### Calculated density of states near the Fermi level and work function of films with (001) faces

The table lists the density of states near the Fermi level and work function of 13 films with (001) faces, all calculated with LDA in SIESTA 5.4.2. The crystal structures had been relaxed with PBEsol before these calculations.

\begin{tabular}{lrrrr}
\hline
crystal & crystal structure & film & DOS within 0.2 eV of the Fermi level (states/eV per atom) & work function (eV) \\
\hline
MoSi2(001) & I4/mmm & 15.6 Å & 0.25 & 4.552 \\
Zn2Cu5(001) & C2/m & 17.5 Å & 0.33 & 4.718 \\
PtSi(001) & Pnma & 14.8 Å & 0.36 & 4.845 \\
NiSi(001) & P2\_13 & 4.5 Å & 0.39 & 4.864 \\
MgPb(001) & Pmma & 10.7 Å & 0.41 & 3.734 \\
NbAl12(001) & Im-3 & 11.4 Å & 0.43 & 4.061 \\
IrSi(001) & Pnma & 12.6 Å & 0.45 & 4.928 \\
ScGe(001) & Cmcm & 9.3 Å & 0.50 & 3.708 \\
CoPdSi2(001) & P2\_1 & 4.6 Å & 0.51 & 4.921 \\
TiMoSi4(001) & P2/c & 8.9 Å & 0.58 & 4.823 \\
Nb4GaSe8(001) & F-43m & 5.2 Å & 0.73 & 4.978 \\
WMo2(001) & Cmcm & 8.9 Å & 0.92 & 4.585 \\
Ta2V(001) & Fmmm & 6.6 Å & 1.29 & 4.647 \\
\hline
\end{tabular}

In this set of crystals, the density of states near the Fermi level gave no clear indication of the work function.